The table below lists distance to the site's neighbours and change in volume per atom for 13 point defects in crystals that contain silicon. All values were calculated with PBE in Quantum ESPRESSO 7.5.

```
crystal     crystal structure                      defect  mean distance to neighbours (Å)  change in volume (%)
PdPtRu2Si4                 Pm                      25% Zn                             2.65                  3.92
CoSi2                fluorite  Pd-doped, cell of 24 atoms                             2.47                  2.81
HfTiSi4                  C2/m                    12.5% Al                             2.71                  1.05
V6Ni16Si7               Fm-3m  Zn-doped, cell of 29 atoms                             2.30                  0.89
SnSiO4                     P2                     8.33% N                             1.80                  0.56
SiGe7                   P-43m  Al-doped, cell of 32 atoms                             2.49                  0.49
Si5Ge                    Imm2  Ga-doped, cell of 30 atoms                             2.43                  0.47
Si2GeC                   P3m1                    6.25% Ga                             2.17                  0.45
Si3Ge7                    R3m                    11.1% Mn                             2.44                  0.28
Si3Sn                     R3m   P-doped, cell of 28 atoms                             2.43                 −0.11
Ni3Si              Cu3Au type                    16.7% Co                             2.48                 −0.31
Ru4Si3Ge                   R3  Mn-doped, cell of 32 atoms                             2.70                 −0.69
Si3Ge5Sn2                Imm2                       20% P                             2.34                 −3.41
```

- The distance to the site's neighbours of HfTiSi4 with 12.5% Al is the largest here, 2.71 Å. The distance to the site's neighbours of SnSiO4 with 8.33% N is the smallest, 1.80 Å.
- Knowing the distance to the site's neighbours of a crystal here tells you little about its change in volume per atom.
- Averaged over the 3 crystals that contain tin, the distance to the site's neighbours is 2.19 Å. For the rest it is 2.48 Å.